**Crystals that contain carbon: Young's modulus and volume per atom**

This table holds calculated Young's modulus and volume per atom for 8 crystals that contain carbon. The method is PBEsol, the program GPAW 26.7.0.

<table>
<tr><th>crystal</th><th>structure</th><th>Young's modulus (GPa)</th><th>volume per atom (Å³)</th></tr>
<tr><td>MgCo3C</td><td>Pm-3m</td><td>315.9</td><td>10.5</td></tr>
<tr><td>ZnFe3C</td><td>Pm-3m</td><td>302.8</td><td>10.5</td></tr>
<tr><td>SiSnC2</td><td>R3m</td><td>285.5</td><td>13.0</td></tr>
<tr><td>TiSiC2</td><td>P6_3mc</td><td>199.8</td><td>11.6</td></tr>
<tr><td>ZrSn3C4</td><td>P-43m</td><td>161.5</td><td>16.0</td></tr>
<tr><td>TiMo2SiC4</td><td>P3m1</td><td>159.2</td><td>12.1</td></tr>
<tr><td>Si3Ge3SnC</td><td>Cm</td><td>144.1</td><td>19.4</td></tr>
<tr><td>Si3GeC2</td><td>P3m1</td><td>141.5</td><td>13.0</td></tr>
</table>

The Young's modulus ranges from 141.5 GPa for Si3GeC2 to 315.9 GPa for MgCo3C. In most cases, the crystals with the higher Young's modulus have the smaller volume per atom.

Against this tendency, SiSnC2 has a higher Young's modulus than TiMo2SiC4 (285.5 GPa against 159.2 GPa) and yet a larger volume per atom (13.0 Å³ against 12.1 Å³). For the 5 crystals that contain silicon, the mean Young's modulus is 186.0 GPa. For the rest it is 260.1 GPa. For Si3Ge3SnC, Young's modulus 144.1 GPa and volume per atom 19.4 Å³, for Si3GeC2, 141.5 GPa and 13.0 Å³: close in Young's modulus, clearly apart in volume per atom.